# Maximum zone-centre phonon frequency without LO shift, elastic constant C44, density and elastic constant C13 of crystals that contain indium from calculation

We calculated the maximum zone-centre phonon frequency without LO shift, elastic constant C44, density and elastic constant C13 of 11 crystals that contain indium with MACE-MPA-0, using MACE, and collect the results in the table below.

<table>
<tr><th>crystal</th><th>structure</th><th>max. phonon at Γ, no LO shift (cm⁻¹)</th><th>C44 (GPa)</th><th>density (g/cm³)</th><th>C13 (GPa)</th></tr>
<tr><td>AgInTe2</td><td>R3m</td><td>172.51</td><td>4.63</td><td>5.638</td><td>23.27</td></tr>
<tr><td>Li4In2CoAu</td><td>R3m</td><td>370.13</td><td>22.72</td><td>6.530</td><td>24.18</td></tr>
<tr><td>LiIn4Cu</td><td>I422</td><td>345.96</td><td>7.80</td><td>6.958</td><td>31.08</td></tr>
<tr><td>Mn2AlGaIn2</td><td>P4mm</td><td>256.40</td><td>17.36</td><td>6.694</td><td>40.47</td></tr>
<tr><td>In4Ni7Au</td><td>P-6m2</td><td>227.39</td><td>10.81</td><td>9.870</td><td>50.91</td></tr>
<tr><td>InCu2Au2Sb</td><td>I4mm</td><td>156.56</td><td>18.55</td><td>11.121</td><td>73.52</td></tr>
<tr><td>In2Ni3Cu3</td><td>R-3m</td><td>205.29</td><td>24.82</td><td>9.021</td><td>79.04</td></tr>
<tr><td>In5BN6</td><td>R3</td><td>611.15</td><td>50.39</td><td>6.733</td><td>82.12</td></tr>
<tr><td>Sc2GaIn2N5</td><td>R3m</td><td>570.50</td><td>83.64</td><td>6.487</td><td>84.65</td></tr>
<tr><td>Zn2GaIn3O8</td><td>R-3m</td><td>578.87</td><td>55.20</td><td>6.325</td><td>91.42</td></tr>
<tr><td>LiMg2In2Ir3</td><td>P-4m2</td><td>353.11</td><td>78.65</td><td>10.894</td><td>104.40</td></tr>
</table>

The highest elastic constant C13 in the table belongs to LiMg2In2Ir3 (104.40 GPa) and the lowest elastic constant C13 to AgInTe2 (23.27 GPa). The elastic constant C13 and the elastic constant C44 are positively correlated: where the elastic constant C13 is higher, the elastic constant C44 is usually higher too. This trend is not without exceptions. In4Ni7Au has a higher elastic constant C13 than Li4In2CoAu (50.91 GPa against 24.18 GPa), yet its elastic constant C44 is lower (10.81 GPa against 22.72 GPa).